Listed are 6 crystals that contain nitrogen together with their band gaps. The values were calculated in Elk with WC. The crystal structures had been relaxed with PBE before these calculations were performed. Unlike the other columns, the mean atomic mass is obtained from the formula alone and not from the calculations.

| crystal | mean atomic mass (u) | band gap (eV) |
|---|---|---|
| ZrRu2N3 (P-3m1) | 55.90 | 0.00 |
| Sc2AlN3 (P-3m1) | 26.49 | 0.36 |
| W3MoN4 (P3m1) | 87.94 | 0.00 |
| Hf4CN3 (Pm-3m) | 96.00 | 0.00 |
| Sc2GaN3 (P-3m1) | 33.61 | 0.76 |
| Sc2InN3 (P-3m1) | 41.13 | 0.99 |

For Sc2AlN3 0.36 eV, Sc2GaN3 0.76 eV, Sc2InN3 0.99 eV, which differ only by one element moving down a group of the periodic table, the band gap is larger at each successive step. For most pairs of crystals in the table, the one with the higher mean atomic mass has the smaller band gap. Sc2InN3 and Sc2AlN3 illustrate that the relation is not strict: Sc2InN3 has the higher mean atomic mass of the two (41.13 u against 26.49 u), yet the larger band gap (0.99 eV against 0.36 eV). Of the crystals listed, 3 contain scandium. Their band gap averages 0.70 eV, while the remaining crystals average 0.00 eV.